**Values of net spin moment per atom and mean nearest-neighbour distance calculated for crystals that contain vanadium**

The net spin moment per atom and mean nearest-neighbour distance reported here for 12 crystals that contain vanadium are calculated values. They were obtained with GPAW 26.7.0, using PBE. Unlike the other columns, the mean atomic mass is not obtained from the calculations but from the formula of each crystal.

| crystal | structure | net moment per atom (μB) | mean atomic mass (u) | mean nearest-neighbour distance (Å) |
|---|---|---|---|---|
| HfVGe2 | P4/mmm | 0.2 | 93.7 | 2.635 |
| VNi2Sn | Heusler | 0.2 | 71.8 | 2.618 |
| V3Fe3Sn2 | P-6m2 | 0.7 | 69.7 | 2.564 |
| ZrHfVN3 | P-3m1 | 0.1 | 60.4 | 2.201 |
| VMn2Si | Heusler | 0.2 | 47.2 | 2.459 |
| HfV2O6 | P-3m1 | 0.2 | 41.8 | 2.047 |
| V4AlS8 | F-43m | 0.4 | 37.5 | 2.297 |
| VAl2 | I4/mmm | 0.2 | 35.0 | 2.650 |
| V2MnO6 | C2/m | 0.6 | 28.1 | 1.759 |
| V2AsPO8 | Amm2 | 0.3 | 28.0 | 1.691 |
| VO2 | P2_1/c | 0.3 | 27.6 | 1.943 |
| VBe12 | I4/mmm | 0.0 | 12.2 | 2.156 |

The mean atomic masses and mean nearest-neighbour distances in the table are broadly correlated: crystals with a higher mean atomic mass mostly show a larger mean nearest-neighbour distance. An exception to this trend is ZrHfVN3: its mean atomic mass is higher than that of VAl2 (60.4 u vs 35.0 u), yet its mean nearest-neighbour distance is smaller (2.201 Å vs 2.650 Å). The mean nearest-neighbour distance is largest for VAl2 (2.650 Å) and smallest for V2AsPO8 (1.691 Å).